The longitudinal speed of sound, minimum optical phonon frequency, elastic constant C12 and Debye temperature of 12 crystals of space group P6_3/mmc were computed with PET-OMat-S in UPET 0.3.1. The table collects the results.

```
crystal   longitudinal speed of sound (km/s)  min. optical phonon at Γ (cm⁻¹)  C12 (GPa)  elastic Debye temperature (K)
Nb2Co3Ni                               5.706                            -43.7        137                         413.40
Co2Mo                                  5.896                             46.4        118                         480.01
GaInO3                                 6.391                             81.3        132                         488.62
Al3Rh                                  6.373                             80.4        137                         433.08
HfAg3                                  3.609                             27.0         88                         206.10
Ti4CrN3                                7.957                             44.1        129                         633.44
Nb2CrCo3                               6.102                             92.6        133                         467.52
Ti3TaC2                                5.774                             28.8        157                         395.86
MgCuP                                  5.444                             71.2        110                         341.45
LiTi2                                  5.783                            121.7         58                         401.02
Hf4VN3                                 4.810                             24.8        139                         359.45
GdAgPb                                 3.049                            -65.9         44                         190.10
```

The longitudinal speed of sound tends to be higher in crystals whose minimum optical phonon frequency is higher. The tendency does not hold for LiTi2 and Ti4CrN3. Although the minimum optical phonon frequency of LiTi2 is higher (121.7 cm⁻¹ against 44.1 cm⁻¹), its longitudinal speed of sound is lower (5.783 km/s against 7.957 km/s). We report imaginary phonon frequencies as negative values. Their presence indicates that the structure does not remain stable in this form.